Below are 16 crystals that contain mercury with their volume per atom and band gap, as calculated in VASP with r2SCAN+D4. The mean atomic mass is simply derived from the formula, so it does not depend on the calculations.

| crystal | structure | volume per atom (Å³) | band gap (eV) | mean atomic mass (u) |
|---|---|---|---|---|
| HgSCl | P2_1/m | 24.979 | 0.00 | 89.37 |
| CdHg4Te5 | I-4m2 | 35.075 | 0.00 | 155.28 |
| Hg4Te3Se | R3m | 33.627 | 0.00 | 158.02 |
| Hg4Te3Se | P3m1 | 33.690 | 0.00 | 158.02 |
| Hg4Se3S | P-43m | 28.429 | 0.00 | 133.92 |
| Hg6TeSe3S2 | P3m1 | 29.085 | 0.00 | 136.01 |
| HgSb | Pbca | 29.605 | 0.00 | 161.18 |
| CdHgSeS | R3m | 27.186 | 0.19 | 106.01 |
| MgHg3Te4 | P-43m | 34.620 | 0.38 | 142.06 |
| Cd2HgTe3 | P3m1 | 34.939 | 0.42 | 134.70 |
| CdHgS2 | P-4m2 | 25.514 | 0.63 | 94.28 |
| MgHgSe2 | P3m1 | 27.615 | 0.69 | 95.71 |
| HgSe | P3_121 | 26.759 | 1.10 | 139.78 |
| HgO | Pnma | 16.332 | 1.39 | 108.29 |
| MgHgS2 | P-4m2 | 23.992 | 1.54 | 72.25 |
| HgBr | I4/mmm | 30.729 | 2.24 | 140.25 |

The largest volume per atom in the table belongs to CdHg4Te5 (35.075 Å³), the smallest volume per atom to HgO (16.332 Å³). On the whole, the mean atomic mass and the volume per atom go up together: a higher mean atomic mass tends to come with a larger volume per atom. The trend breaks for HgSb and Cd2HgTe3. HgSb has a mean atomic mass of 161.18 u and Cd2HgTe3 one of 134.70 u, yet the volume per atom is 29.605 Å³ for HgSb and 34.939 Å³ for Cd2HgTe3, so smaller for HgSb. MgHg3Te4 and HgSe have nearly the same mean atomic mass (142.06 u and 139.78 u), but clearly different volumes per atom (34.620 Å³ and 26.759 Å³).